**A look at density of states near the Fermi level and substitution energy in germanium-doped crystals that contain tin**

For 7 germanium-doped crystals that contain tin, we calculated the density of states near the Fermi level and substitution energy. The calculations used PBEsol and were carried out in the unnamed plane-wave code.

| crystal | crystal structure | defect | DOS within 0.4 eV of the Fermi level (states/eV per atom) | substitution energy (eV) |
|---|---|---|---|---|
| Nb3Sn | Pm-3n | Ge-doped, cell of 32 atoms | 1.125 | -0.471 |
| Fe3Sn | P6_3/mmc | Ge-doped, cell of 24 atoms | 0.771 | -0.322 |
| SiSn | Ama2 | Ge-doped, cell of 32 atoms | 0.404 | -0.234 |
| Ti2SnC | P6_3/mmc | Ge-doped, +1.6% biaxial strain in the (0001) plane, cell of 32 atoms | 0.490 | -0.075 |
| Cu3Sn | P6_3/mmc | Ge-doped, cell of 24 atoms | 0.277 | 0.097 |
| NaSn2 | C2/m | Ge-doped, cell of 24 atoms | 0.188 | 0.223 |
| AuSnSb | P2_13 | Ge-doped, cell of 24 atoms | 0.412 | 0.336 |

There is a clear tendency here. The substitution energy is usually lower when the density of states near the Fermi level is higher. Ge-doped AuSnSb and Ge-doped Cu3Sn go against this tendency. Ge-doped AuSnSb has the higher density of states near the Fermi level, 0.412 states/eV per atom against 0.277 states/eV per atom. Yet its substitution energy is higher, 0.336 eV against 0.097 eV. The density of states near the Fermi level barely separates Ge-doped SiSn (0.404 states/eV per atom) from Ge-doped AuSnSb (0.412 states/eV per atom). The substitution energy does, at -0.234 eV and 0.336 eV. These are neutral defects. The energies take the pure elements as the source and sink of atoms.